The table lists the elastic constant C11, maximum zone-centre phonon frequency without LO shift, elastic constant C12 and mean nearest-neighbour distance of 12 crystals that contain cobalt, calculated with SevenNet-l3i5 in SevenNet.

```
crystal             C11 (GPa)  max. phonon at Γ, no LO shift (cm⁻¹)  C12 (GPa)  mean nearest-neighbour distance (Å)
Co6HgSn (R-3m)          269.4                                243.87      166.9                               2.5545
La2CoO4 (I4/mmm)        182.5                                577.03       78.2                               2.1464
CoPtSi4 (P4/mmm)        226.0                                361.09      111.7                               2.3443
CoNi3Pt2Si6 (P4mm)      141.5                                459.80      158.8                               2.3784
Al5Co (I4/mcm)          134.2                                407.60       75.3                               2.5097
CoNiW2Si2 (R-3m)        197.4                                378.79      167.6                               2.3901
TaCo2Cu (P4/mmm)        327.7                                257.42      102.5                               2.5506
Co3Ni3Ru2 (P-4m2)       315.9                                293.70      202.9                               2.5210
CoAg (WC type)          225.3                                237.58      144.0                               2.7119
Al4CoNiAg2 (I4mm)       200.1                                299.72       86.9                               2.5674
CoPtSeO (R3m)            70.7                                613.02       44.4                               2.1013
TaNb2Co7Mo3 (R3m)       341.4                                353.73      179.6                               2.4840
```

- Of all entries, the elastic constant C11 was highest for TaNb2Co7Mo3 (341.4 GPa) and lowest for CoPtSeO (70.7 GPa).
- A higher elastic constant C11 tended to go with a lower maximum zone-centre phonon frequency without LO shift.
- TaNb2Co7Mo3 and CoAg went against this. TaNb2Co7Mo3 had the higher elastic constant C11, 341.4 GPa against 225.3 GPa, but its maximum zone-centre phonon frequency without LO shift, 353.73 cm⁻¹, was higher than the 237.58 cm⁻¹ of CoAg.
- Taken as a group, the 3 crystals that contain platinum averaged 146.1 GPa in elastic constant C11, the remaining ones 243.8 GPa.